I calculated the minimum optical phonon frequency and elastic constant C33 of 15 crystals that contain barium with CHGNet 0.3.0, using the chgnet package, and the values are collected below.

| crystal | min. optical phonon at Γ (cm⁻¹) | C33 (GPa) |
|---|---|---|
| BaZrFe2O6 (R3) | 101 | 128.03 |
| Ba2SnO4 (I4/mmm) | 81 | 147.78 |
| Ba2Fe2Se2Cl2O (I4/mmm) | 51 | 69.69 |
| Ba2TaFeO6 (P4/mmm) | -28 | 160.07 |
| Ba2Fe2H2Se2O (I4/mmm) | -38 | 45.10 |
| BaSrMn2O6 (P-6m2) | -75 | 140.81 |
| BaCaMn2O6 (P4/mmm) | -97 | 168.57 |
| Ba2NbFeO6 (P4/mmm) | -142 | 176.04 |
| BaSnSO2 (P4/mmm) | -167 | 132.92 |
| Ba2BiSbO6 (P4/mmm) | -194 | 197.16 |
| Ba2VBiO6 (P4/mmm) | -261 | 194.75 |
| Ba2VNiO6 (P4/mmm) | -265 | 136.86 |
| Ba2VFeO6 (P4/mmm) | -272 | 176.86 |
| Ba2NbBiO6 (P4/mmm) | -312 | 180.73 |
| BaCoCO2 (P4/mmm) | -501 | 259.85 |

The minimum optical phonon frequency and the elastic constant C33 tend to run against each other: a higher minimum optical phonon frequency mostly comes with a lower elastic constant C33. Ba2TaFeO6 and BaSnSO2 go against this. Ba2TaFeO6 has the higher minimum optical phonon frequency of the two (-28 cm⁻¹ against -167 cm⁻¹), but its elastic constant C33 of 160.07 GPa is higher than the 132.92 GPa of BaSnSO2. The phonon frequencies below include negative values where the frequency is imaginary. For those structures, this form is not stable.